For 6 crystals of space group Pm-3m that contain ruthenium, the table gives the formation energy, density and mean nearest-neighbour distance as calculated with r2SCAN in VASP. Only the formula is needed for the mean atomic mass, so it does not depend on the calculations.

| crystal | formation energy (eV/atom) | density (g/cm³) | mean atomic mass (u) | mean nearest-neighbour distance (Å) |
|---|---|---|---|---|
| Al8Pt7Ru | -0.985 | 12.3 | 105.2 | 2.635 |
| Al8Pt5Ru3 | -0.979 | 11.2 | 93.4 | 2.610 |
| Al8Pt3Ru5 | -0.977 | 10.1 | 81.7 | 2.563 |
| CoRu3Si8 | -0.286 | 5.7 | 48.9 | 2.319 |
| Ru3SnC | 0.029 | 10.7 | 86.8 | 2.205 |
| RhRu3N | 0.280 | 11.1 | 84.0 | 2.151 |

Of all the crystals listed, Al8Pt7Ru has the largest mean nearest-neighbour distance (2.635 Å) and RhRu3N the smallest (2.151 Å). Without exception, the ranking by mean nearest-neighbour distance runs opposite to the ranking by formation energy.